**Calculated effective electron mass, effective hole mass and minimum direct gap of crystals that contain germanium**

Listed below are the effective electron mass, effective hole mass and minimum direct gap of 16 crystals that contain germanium, as calculated in CP2K with LDA. Prior to these calculations, the crystal structures were relaxed with PBEsol. The mean atomic mass requires no calculation. It is obtained from the formula of each crystal.

| crystal | structure | electron mass (mₑ) | hole mass (mₑ) | minimum direct gap (eV) | mean atomic mass (u) |
|---|---|---|---|---|---|
| Rb2GeSe3 | C2/m | 0.877 | 1.41 | 1.332 | 80.08 |
| TiGeO4 | Pmn2_1 | 0.628 | 1.71 | 1.489 | 30.75 |
| Si5GeN8 | Pm | 0.505 | 1.03 | 4.183 | 23.22 |
| Si3Ge3N8 | Pm | 0.439 | 1.19 | 3.648 | 29.59 |
| Mg2Ge2N3Cl3 | R3 | 0.355 | 0.95 | 1.730 | 34.22 |
| SiGeAs2O | Cc | 0.340 | 0.52 | 0.978 | 53.31 |
| Ge2N2O | Cmc2_1 | 0.334 | 1.79 | 2.898 | 37.85 |
| Ge3N4 | P31c | 0.271 | 1.39 | 2.419 | 39.13 |
| Si9Ge | Cm | 0.257 | 0.21 | 0.903 | 32.54 |
| Cd4SiGeO8 | P3m1 | 0.245 | 1.36 | 0.888 | 48.45 |
| Ge3N2O3 | Cmc2_1 | 0.203 | 0.93 | 1.230 | 36.74 |
| Zn3In2GeO8 | Cm | 0.183 | 2.90 | 0.909 | 44.74 |
| GeSnO4 | Pmn2_1 | 0.174 | 1.51 | 0.778 | 42.56 |
| GeSn3O8 | C2/m | 0.160 | 1.57 | 0.658 | 46.40 |
| In2Ag2GeS6 | Cc | 0.159 | 0.89 | 0.585 | 64.58 |
| Ge2SnN4 | Imma | 0.158 | 0.74 | 0.856 | 45.71 |

As a general tendency, rather than a rule, the crystals with a larger minimum direct gap are also those with a larger effective electron mass. The tendency does not hold for Ge2N2O and Rb2GeSe3. The minimum direct gap is 2.898 eV for Ge2N2O and 1.332 eV for Rb2GeSe3, but the effective electron mass of Ge2N2O, 0.334 mₑ, is smaller than the 0.877 mₑ of Rb2GeSe3. The mean effective electron mass is 0.164 mₑ for the 3 crystals that contain tin and 0.369 mₑ for those that do not.